Table of minimum direct gap, ionisation energy and electron affinity for films that contain oxygen

Listed below are 18 films that contain oxygen with their minimum direct gap, ionisation energy and electron affinity, all calculated in the unnamed plane-wave code with HSEsol. Relaxation of the crystal structures was done first, with PBEsol.

| crystal | crystal structure | film | minimum direct gap (eV) | ionisation energy (eV) | electron affinity (eV) |
|---|---|---|---|---|---|
| MgO(001) | rock salt | 12.6 Å | 5.084 | 6.21 | 1.13 |
| ZrO2(001) | Pnma | 19.4 Å | 5.451 | 7.16 | 1.80 |
| Mg3ZnO4(110) | P4/mmm | 4.2 Å | 4.348 | 5.84 | 1.99 |
| ZrTiPb2O6(010) | Amm2 | 8.0 Å | 3.860 | 6.21 | 2.43 |
| SiGeN2O(100) | P2_1 | 19.2 Å | 4.641 | 7.74 | 3.22 |
| MgZn3O4(11-20) | R3m | 8.1 Å | 3.176 | 6.79 | 3.62 |
| AlInCu2O4(10-10) | P-3m1 | 13.3 Å | 2.122 | 5.64 | 4.03 |
| NbAlO4(010) | Pnc2 | 9.2 Å | 4.302 | 8.45 | 4.15 |
| ZnO(100) | – | 11 Å, Zn at the surface | 2.583 | 6.74 | 4.16 |
| InAgO2(11-20) | R-3m | 9.8 Å | 1.659 | 5.85 | 4.19 |
| BaScIO2(100) | Cmcm | 12.1 Å | 3.037 | 7.07 | 4.20 |
| Hf2Ti2TeO7(100) | – | 12 Å, Te at the surface | 1.248 | 5.44 | 4.20 |
| SnSiO4(100) | I-4 | 5.3 Å | 4.370 | 8.98 | 4.72 |
| TiO2(100) | P2_1/c | 4.7 Å | 4.021 | 8.79 | 4.92 |
| Ba2SnPbO6(100) | – | 9 Å, O at the surface | 1.765 | 6.96 | 5.25 |
| HgSO4(100) | Pmn2_1 | 6.6 Å | 3.802 | 8.66 | 5.26 |
| Ba6Sn3Pb3Se4O14(100) | – | 9 Å, Se at the surface | 0.651 | 6.89 | 6.27 |
| Ba6Sn3Pb3S4O14(100) | – | 9 Å, S at the surface | 1.072 | 7.29 | 6.28 |

Of the crystals listed, Ba6Sn3Pb3S4O14(100) has the largest electron affinity, at 6.28 eV, and MgO(001) the smallest, at 1.13 eV. A larger minimum direct gap mostly goes with a smaller electron affinity. SnSiO4(100) has a larger minimum direct gap than MgZn3O4(11-20) (4.370 eV against 3.176 eV). Its electron affinity, at 4.72 eV, is nevertheless larger than the 3.62 eV of MgZn3O4(11-20).